### Films that contain phosphorus: minimum direct gap and surface energy

The following table gives minimum direct gap and surface energy for 12 films that contain phosphorus, as calculated by GPAW 26.7.0 at the PBEsol level.

| crystal | crystal structure | film | minimum direct gap (eV) | surface energy (J/m²) |
|---|---|---|---|---|
| BaPCl(010) | Cc | 4.7 Å | 1.12 | 0.202 |
| AlIn4As3P2(100) | C2 | 18.7 Å | 0.92 | 0.877 |
| K4ZnP2(11-20) | R-3m | 8.4 Å | 0.37 | 0.341 |
| GaInSbP(11-20) | P3m1 | 4.2 Å | 1.48 | 0.348 |
| In6Sb2AsP3(010) | Cm | 19.5 Å | 0.34 | 0.472 |
| Ga3Sb2P(11-20) | P3m1 | 8.3 Å | 1.12 | 0.551 |
| Al2B3P5(010) | Cm | 3.4 Å | 1.58 | 0.863 |
| MgCd2AsP(11-20) | P3m1 | 4.2 Å | 0.95 | 0.610 |
| Al5As4P(100) | Imm2 | 6.0 Å | 0.50 | 0.898 |
| AlGeP(11-20) | P3m1 | 3.9 Å | 1.15 | 0.823 |
| Na3P(0001) | P6_3/mmc | 4.4 Å | 0.49 | 0.359 |
| Hf4P4C(100) | I4/mmm | 4.5 Å | 0.60 | 0.897 |

Of all entries, Al5As4P(100) has the highest surface energy, at 0.898 J/m², and BaPCl(010) the lowest, at 0.202 J/m². No clear dependence of surface energy on minimum direct gap is apparent in these data.